**Table of effective hole mass and density for crystals of space group P31m**

Calculated effective hole mass and density (method PBEsol, code VASP 6.6.1) are tabulated for 19 crystals of space group P31m.

```
crystal        hole mass (mₑ)  density (g/cm³)
Al6SbAs5                0.263             3.81
Al3Ga2BAs6              0.184             4.47
Al5InSb6                0.178             4.51
ScAl2In3N6              0.564             5.41
InB5N6                  0.964             4.94
Mg3SiGe2P3N3            0.353             3.23
GaIn5P6                 0.159             4.70
Ga6AsN5                 0.341             6.07
Mg3Si2GeP3N3            0.388             2.91
Al3GaB2N6               0.703             3.97
Hg3Pb3TeSe2S3           0.590             7.04
Al5GaP2N4               0.589             3.32
AlGa5N6                 0.473             5.67
Al6Sb2As3P              0.280             3.75
Pb3SeS2                 0.237             6.50
Si5PbC6                 0.647             5.11
Mg3Zn2CdSe6             0.328             4.34
Zn6TeS5                 0.387             4.59
AlGa5As6                0.113             5.03
```

In this set, knowing the density gives no useful indication of the effective hole mass.